Table of formation energy and density for crystals that contain platinum

Here we look at 9 crystals that contain platinum. Their formation energy and density were calculated in VASP 6.6.1 with rev-vdW-DF2, and the table below shows the results. Unlike the other columns, the mean atomic mass was not calculated but simply follows from the formula of each crystal.

```
crystal             mean atomic mass (u)  formation energy (eV/atom)  density (g/cm³)
CdPtCl6 (R-3m)                        65                       −0.78              3.7
PdPtS4 (P2/m)                         72                       −0.41              6.8
TaPtS4 (P2/m)                         84                       −0.70              7.1
ZrPtSe2S2 (P-3m1)                     85                       −1.03              6.3
Pt2Se3S (Pm)                         110                       −0.40              9.1
Pt2Se3S (P3m1)                       110                       −0.39              9.2
Nb3Pt3Si2GeSn (Pm)                   111                       −0.40             10.6
VPtTe4 (P2/m)                        126                       −0.28              8.1
Pt2SnTe6 (P-3m1)                     142                       −0.30              8.7
```

On the whole, the formation energy rises along with the mean atomic mass: where the mean atomic mass is higher, the formation energy is usually higher too. Not every pair follows the trend. Compare ZrPtSe2S2 and PdPtS4: the mean atomic mass is 85 u for ZrPtSe2S2 and 72 u for PdPtS4, while the formation energy is −1.03 eV/atom and −0.41 eV/atom, so here the formation energy is lower for the crystal whose mean atomic mass is higher. With mean atomic masses of 84 u and 85 u, TaPtS4 and ZrPtSe2S2 are practically alike in this respect, but their formation energies of −0.70 eV/atom and −1.03 eV/atom are clearly apart.